The following table gives the ionisation energy, band gap and electron affinity of 6 films with (11-20) faces, as calculated in Quantum ESPRESSO 7.5 with revPBE+D3(BJ). Structural relaxation was done in advance with PBE, and these calculations start from the relaxed structures.

| crystal | crystal structure | film | ionisation energy (eV) | band gap (eV) | electron affinity (eV) |
|---|---|---|---|---|---|
| Zn2SeS(11-20) | P3m1 | 9.9 Å | 5.82 | 2.235 | 3.58 |
| ZnSe(11-20) | wurtzite | 10.1 Å | 5.71 | 2.017 | 3.70 |
| Mg2Zn2HgTe5(11-20) | R3m | 9.0 Å | 5.33 | 1.603 | 3.72 |
| In2SbP(11-20) | R3m | 4.4 Å | 5.02 | 1.507 | 3.51 |
| MgZnO2(11-20) | P-6m2 | 8.8 Å | 4.82 | 1.501 | 3.32 |
| MgSnTeC(11-20) | – | 8 Å, Te at the surface | 4.45 | 0.219 | 4.23 |

Ranking the crystals by ionisation energy or by band gap gives the same order in every position. The 3 crystals that contain magnesium have a mean ionisation energy of 4.87 eV. For the others, the mean is 5.52 eV.